Calculated values of volume per atom, density and minimum direct gap for crystals that contain thallium

We calculated the volume per atom, density and minimum direct gap of 10 crystals that contain thallium with rev-vdW-DF2 as implemented in CP2K 2026.2, and the values are collected in the table. The mean atomic mass was not calculated but followed directly from the formula of each crystal.

| crystal | volume per atom (Å³) | mean atomic mass (u) | density (g/cm³) | minimum direct gap (eV) |
|---|---|---|---|---|
| LiTlO2 (I4_1/amd) | 12.41 | 60.83 | 8.1 | 1.14 |
| Tl2SiF6 (Fm-3m) | 17.19 | 61.20 | 5.9 | 4.82 |
| CsRbScTlCl6 (F-43m) | 33.22 | 68.04 | 3.4 | 3.30 |
| CsRbTlSbCl6 (F-43m) | 36.10 | 75.72 | 3.5 | 1.35 |
| Rb2LuTlCl6 (P4/mmm) | 35.46 | 76.30 | 3.6 | 1.55 |
| Tl2SnAs2S6 (P-3) | 26.18 | 79.06 | 5.0 | 0.97 |
| YTlS2 (R-3m) | 25.93 | 89.35 | 5.7 | 2.49 |
| ScTlSe2 (R-3m) | 26.07 | 101.82 | 6.5 | 1.07 |
| LuTlS2 (R-3m) | 24.86 | 110.87 | 7.4 | 2.42 |
| TlBiS2 (R-3m) | 27.69 | 119.37 | 7.2 | 0.30 |

When the crystals were compared pairwise, the one with the higher density usually had the smaller volume per atom. Compared with YTlS2, TlBiS2 had a higher density (7.2 g/cm³ against 5.7 g/cm³) but a larger volume per atom (27.69 Å³ against 25.93 Å³), contrary to the trend. TlBiS2 has more volume per atom than YTlS2 but is still denser. The reason is that its atoms are heavier on average, at 119.37 u compared with 89.35 u. Grouping the crystals showed that the 3 that contain chlorine had an average volume per atom of 34.93 Å³, while the remaining ones had an average of 22.90 Å³.